The table below lists the effective hole mass and effective electron mass of 13 crystals that contain selenium, all calculated with r2SCAN+D3(BJ)-ATM in the unnamed plane-wave code.

| crystal | structure | hole mass (mₑ) | electron mass (mₑ) |
|---|---|---|---|
| NbCu3Se4 | P-43m | 0.623 | 1.05 |
| HfPtSe2S2 | P2/m | 0.605 | 0.42 |
| NaLuSeS | I4_1md | 0.526 | 0.36 |
| In3BiTe5Se | Cm | 0.393 | 0.36 |
| Ga4TeSe2S | Cm | 0.368 | 0.19 |
| MgZnSe2 | Pmc2_1 | 0.458 | 0.18 |
| Zn5Se2S3 | R3m | 0.388 | 0.17 |
| Ga2Cu2SeS3 | C2 | 0.398 | 0.15 |
| Zn3Al3Sb2AsSe3 | Cm | 0.267 | 0.14 |
| InSe | P6_3/mmc | 0.236 | 0.12 |
| Ga2Cu2Se3S | C2 | 0.288 | 0.11 |
| CdSe | zinc blende | 0.233 | 0.10 |
| In2Cu2SeS3 | C2 | 0.263 | 0.07 |

The table showed a tendency for the effective hole mass to be larger in crystals whose effective electron mass was larger. Against this tendency, the effective hole mass of Ga4TeSe2S (0.368 mₑ) was smaller than that of Ga2Cu2SeS3 (0.398 mₑ), even though Ga4TeSe2S had the larger effective electron mass (0.19 mₑ against 0.15 mₑ). At the top of the range for effective electron mass stood NbCu3Se4 with 1.05 mₑ, and at the bottom stood In2Cu2SeS3 with 0.07 mₑ.